GFN1-xTB calculations in tblite supplied the volume per atom and band gap of the 13 crystals of two elements in the following table.

\begin{tabular}{lrrr}
\hline
crystal & structure & volume per atom (Å³) & band gap (eV) \\
\hline
WSe3 & ReO3 type & 29.5 & 0.0 \\
MoSe3 & P4/ncc & 26.7 & 0.3 \\
Ge7Sn & Cm & 25.2 & 0.0 \\
SiGe2 & C2/m & 23.5 & 0.3 \\
Si5Ge3 & Pm & 22.9 & 0.2 \\
ZrS2 & Pa-3 & 20.8 & 0.5 \\
BP & P-6m2 & 15.9 & 0.7 \\
GeC & P6\_3mc & 12.4 & 3.0 \\
Ge2C3 & R3m & 11.4 & 0.0 \\
Si2C3 & I-4m2 & 10.0 & 1.8 \\
GeC3 & Imm2 & 8.8 & 0.8 \\
SiC3 & R3m & 8.3 & 2.1 \\
SiC5 & P3m1 & 7.3 & 1.5 \\
\hline
\end{tabular}

On the whole, the volume per atom is smaller where the band gap is larger. An exception is MoSe3: its band gap is larger than that of Ge2C3 (0.3 eV against 0.0 eV), yet its volume per atom is larger (26.7 Å³ against 11.4 Å³). The same holds for GeC relative to GeC3. Its band gap is larger (3.0 eV against 0.8 eV), while its volume per atom is larger (12.4 Å³ against 8.8 Å³). No crystal in the table exceeds WSe3 in volume per atom (29.5 Å³), and none falls below SiC5 (7.3 Å³).